For 8 crystals that contain rhodium we calculated the c-axis product of resistivity and mean free path, volume per atom and basal-plane Drude plasma energy with r2SCAN in the unnamed code. The values are set out in the following table. The mean atomic mass is derived from the formula, not from the calculations.

```
crystal,c-axis product of resistivity and mean free path (×10⁻¹⁶ Ω m²),volume per atom (Å³),mean atomic mass (u),basal-plane Drude plasma energy (eV)
LaRhGe3 (I4mm),18.1,19.9,91.94,3.948
NbCuRhRu (P4mm),23.1,14.2,90.11,4.407
Cu2PtRh (I4/mmm),7.5,13.1,106.27,5.484
Cu2RhIr (P3m1),8.9,13.0,105.56,6.211
AgRh2Ru (P3m1),10.5,14.5,103.69,6.483
Rh2WMo (P4/mmm),9.1,14.6,121.40,7.538
NbRh (P4/mmm),5.7,15.6,97.91,7.643
RhRu (WC type),5.2,13.6,101.99,7.964
```

RhRu shows the highest basal-plane Drude plasma energy in the table, at 7.964 eV, whilst LaRhGe3 shows the lowest, at 3.948 eV. There is a general tendency for the c-axis product of resistivity and mean free path to be smaller where the basal-plane Drude plasma energy is higher. Compare AgRh2Ru with Cu2PtRh: basal-plane Drude plasma energy 6.483 eV against 5.484 eV, c-axis product of resistivity and mean free path 10.5 ×10⁻¹⁶ Ω m² against 7.5 ×10⁻¹⁶ Ω m². Here the higher basal-plane Drude plasma energy comes with a larger c-axis product of resistivity and mean free path, contrary to the tendency. Averaged over the 3 crystals that contain copper, the basal-plane Drude plasma energy is 5.367 eV. For the others the mean is 6.715 eV.